# Table of change in volume per atom and distance to the site's neighbours for point defects in crystals that contain silicon

This table covers 10 point defects in crystals that contain silicon. For each of them it gives the change in volume per atom and distance to the site's neighbours. The values come from PET-OMat-S calculations run in UPET.

```
crystal,crystal structure,defect,change in volume (%),mean distance to neighbours (Å)
Si7GeC6,Imm2,7.14% In,3.8,2.20
Si6SnC,P-42m,8.33% In,3.7,2.56
Cr3Si,Pm-3n,25% Ga,1.7,2.57
Co2Ni2WSi7,R3m,4.76% Ga,0.4,2.65
Si5Ge8Sn3,Pmm2,"Ga-doped, cell of 32 atoms",0.4,2.48
SiGe,Cm,"C-doped, cell of 32 atoms",-4.4,2.03
BaSc4Si3,P4/mmm,6.25% Mn,-1.4,2.97
NbWSi3C5,P3m1,"V-doped, cell of 40 atoms",-1.2,1.97
Si5Ge,C2/m,"Al-doped, cell of 24 atoms",0.8,2.43
NbSi2,P6_422,"Ni-doped, cell of 27 atoms",0.0,2.83
```

The change in volume per atom ranges from −4.4 % for C-doped SiGe to 3.8 % for Si7GeC6 with 7.14% In. The changes in volume per atom and the distances to the site's neighbours of these crystals appear unrelated. The mean change in volume per atom is 2.1 % for the 3 crystals that contain carbon. For the rest it is −0.4 %.